# Table of density and volume per atom: crystals that contain titanium

Calculated with LDA in CP2K: density and volume per atom of 19 crystals that contain titanium. Mean atomic mass is a property of the formula, not a result of these runs.

```
crystal       structure  density (g/cm³)  mean atomic mass (u)  volume per atom (Å³)
MgTiB2O6            R-3            3.541                  19.0                  8.90
Ti2Al3C4       P6_3/mmc            4.041                  25.0                 10.26
TiSnO4           I4_1md            5.840                  38.4                 10.93
CaTi2PbO6          P4mm            6.281                  43.9                 11.61
La2Ti3Ag2O10     I4/mmm            6.556                  46.9                 11.88
TiAlCu6            Pmm2            7.966                  57.0                 11.88
Ti4Al2CN          P-3m1            4.373                  33.9                 12.88
TiSi2              Fddd            4.254                  34.7                 13.54
ZrTi2NiSi4           Pm            5.049                  44.7                 14.72
ZrTiNi2Ge2        P-4m2            7.391                  67.0                 15.04
TiAl             P4/nmm            3.996                  37.4                 15.55
TiSi2          fluorite            3.470                  34.7                 16.59
Ti2Ge             Fd-3m            5.509                  56.1                 16.92
TiGaSb             Fdd2            7.504                  79.8                 17.65
ZrTiS6               Pm            3.734                  41.4                 18.42
TiSe2          P4_2/nmc            5.655                  68.6                 20.14
TiMoTeSe3        P2_1/m            6.699                  84.7                 21.00
TiGeO4           P6_3mc            2.337                  30.7                 21.85
TiTeSe             P3m1            6.127                  84.8                 22.99
```

- Mostly, the mean atomic mass is higher in crystals whose density is higher.
- The tendency does not always hold. For TiAlCu6, the density is higher than for TiTeSe (7.966 g/cm³ against 6.127 g/cm³), and still its mean atomic mass is lower (57.0 u against 84.8 u).
- Volume per atom decides it. For TiTeSe it is 22.99 Å³, for TiAlCu6 only 11.88 Å³. Because density is mean atomic mass over volume per atom, TiTeSe ends up less dense than TiAlCu6 in spite of its heavier atoms.
- Of all entries, TiAlCu6 shows the highest density (7.966 g/cm³) and TiGeO4 the lowest (2.337 g/cm³).